Given below are defect formation energy and maximum shift of a host atom of 16 point defects in crystals that contain copper, as calculated with PET-OMat-S using UPET.

```
crystal,crystal structure,defect,defect formation energy (eV),max. shift of a host atom (Å)
ScCu2N2Cl,P-6m2,"Cl-on-N antisite, cell of 24 atoms",-2.002,0.46
CuAg7O4,R-3m,"Cu-on-Ag antisite (site 2 of 3), cell of 24 atoms",-0.181,0.25
ZnCdCu2F8,Cccm,"Zn interstitial, cell of 25 atoms",0.121,0.82
ZrCuSiAs,P4/nmm,"Cu vacancy, cell of 31 atoms",0.133,0.06
InCuSe2,P-4m2,"Cu vacancy, cell of 31 atoms",0.335,0.08
NiCuSe2,P3m1,"Se-on-Cu antisite (site 1 of 3), cell of 36 atoms",0.931,0.42
AlCuGe2P4,I-4,"Cu-on-Ge antisite (site 1 of 2), cell of 32 atoms",1.018,0.08
LuCu5,I-4m2,"Cu vacancy (16-fold site), −2% biaxial strain in the (001) plane, cell of 23 atoms",1.122,0.04
Cu5Pt,Cmmm,"Cu vacancy (site 2 of 3), cell of 35 atoms",1.125,0.05
Cu2As,P4/nmm,"As vacancy, cell of 23 atoms",1.295,0.06
Al4CuRu,I422,"Cu-on-Ru antisite, cell of 24 atoms",1.355,0.07
LaCuSeO,P4/nmm,"Cu interstitial, cell of 33 atoms",1.877,2.55
MgCuSn,half-Heusler,"Sn vacancy, cell of 23 atoms",2.131,0.10
SrCu2Sb2,P4/nmm,"Sb vacancy (5-fold site), cell of 29 atoms",2.427,0.47
AlInCu2Se4,P-3m1,"In vacancy, cell of 31 atoms",2.706,0.68
CuAgRu,I4mm,"C interstitial, cell of 28 atoms",3.474,0.25
```

The highest defect formation energy is found for the C interstitial in CuAgRu (3.474 eV), the lowest for the Cl-on-N antisite in ScCu2N2Cl (-2.002 eV). The defect formation energy and the maximum shift of a host atom appear unrelated here.

Defect energies are for neutral defects, with atoms exchanged with the pure elements.